## A table of density of states near the Fermi level and volume per atom for crystals that contain rhenium

Using PBE in SIESTA 5.4.2, we obtained the density of states near the Fermi level and volume per atom of 15 crystals that contain rhenium. The table shows them.

| crystal | structure | DOS within 0.2 eV of the Fermi level (states/eV per atom) | volume per atom (Å³) |
|---|---|---|---|
| SrCaRe2Bi4 | P4mm | 0.77 | 27.360 |
| Zr2Ta2ReW | C2/m | 0.64 | 19.265 |
| ZnReS4 | P2/m | 0.51 | 17.576 |
| ZrVRe | Imma | 0.59 | 17.098 |
| Zr2Cr2ReW | C2/m | 0.59 | 16.688 |
| TaRe2 | CdI2 type | 0.78 | 15.979 |
| TiTaRe2 | P4mm | 0.51 | 15.888 |
| TaVRe | Imma | 0.89 | 15.857 |
| NiReS4 | P2/m | 0.59 | 15.743 |
| Re3Mo | I4/mmm | 0.82 | 15.228 |
| Re3Mo | Pmm2 | 1.07 | 15.205 |
| IrRe3 | I4/mmm | 0.76 | 14.763 |
| ReMoO6 | P4mm | 0.17 | 13.823 |
| ReMoO6 | P4/mmm | 0.16 | 13.759 |
| Be4GaRe | F-43m | 0.54 | 9.998 |

The volume per atom does not follow the density of states near the Fermi level in any clear way here. For volume per atom, SrCaRe2Bi4 stands at the top with 27.360 Å³. Be4GaRe stands at the bottom with 9.998 Å³. SrCaRe2Bi4 and TaRe2 have nearly the same density of states near the Fermi level, 0.77 states/eV per atom and 0.78 states/eV per atom. Their volumes per atom differ clearly: 27.360 Å³ and 15.979 Å³.